This entry lists 15 crystals of three elements together with their elastic constant C11 and minimum direct gap, which I obtained from PBEsol calculations in VASP.

| crystal | structure | C11 (GPa) | minimum direct gap (eV) |
|---|---|---|---|
| YPO4 | I4_1/amd | 271 | 6.0 |
| La2SeO2 | P-3m1 | 160 | 2.5 |
| LiBS2 | I-42d | 139 | 2.2 |
| SrHfS3 | P3m1 | 114 | 1.6 |
| MgPbS2 | R-3m | 107 | 1.3 |
| MgBe3Te4 | P-43m | 79 | 2.0 |
| Cd4Te3Se | P-4m2 | 69 | 0.5 |
| Mg4Se3S | P-43m | 62 | 2.6 |
| CsCdBr3 | cubic perovskite | 55 | 1.1 |
| Ag4BrN | P-43m | 51 | 0.4 |
| Tl4SnS4 | P-43m | 39 | 1.3 |
| CsRbI2 | P4/mmm | 23 | 3.5 |
| Cs4ZnCl6 | Im-3m | 20 | 4.1 |
| Cs3I2Br | I4/mmm | 17 | 3.9 |
| AlAgCl4 | P-42c | 10 | 3.6 |

I see no clear relation between the minimum direct gap and the elastic constant C11 in this table. In this set the minimum direct gap is smallest for Ag4BrN (0.4 eV) and largest for YPO4 (6.0 eV).